**Films with (11-20) faces: calculated mean nearest-neighbour distance and surface energy**

This table gathers calculated values of the mean nearest-neighbour distance and surface energy for 10 films with (11-20) faces. All of them come from PET-MAD-S 1.6 calculations run in UPET.

```
crystal             crystal structure    film  mean nearest-neighbour distance (Å)  surface energy (J/m²)
Cd2TeSe(11-20)                   P3m1   4.4 Å                               2.6341                    0.2
TlBiTeSe(11-20)                   R3m   4.4 Å                               2.8361                    0.2
Mg2Cd2TeSe3(11-20)               P3m1   4.4 Å                               2.5625                    0.3
GaAlAs2(11-20)                   P3m1   8.0 Å                               2.4224                    0.7
LiSiGe(11-20)                     R3m   7.7 Å                               2.4675                    0.8
Zr2Rh2BiSb(11-20)                 R3m   4.5 Å                               2.5622                    1.5
InAlN2(11-20)                    P3m1  10.0 Å                               1.9170                    1.5
TiTaCN(11-20)                     R3m   6.1 Å                               2.0559                    3.3
TaN(11-20)                    WC type   7.3 Å                               2.1376                    3.3
HfNb2VC4(11-20)                   R3m   4.7 Å                               2.1027                    3.6
```

Across the table, crystals with a larger mean nearest-neighbour distance mostly have a lower surface energy, although the link is not strict. A counterexample appears with Zr2Rh2BiSb(11-20) and GaAlAs2(11-20): with 2.5622 Å against 2.4224 Å, Zr2Rh2BiSb(11-20) has the larger mean nearest-neighbour distance, and still its surface energy is higher, at 1.5 J/m² compared with 0.7 J/m².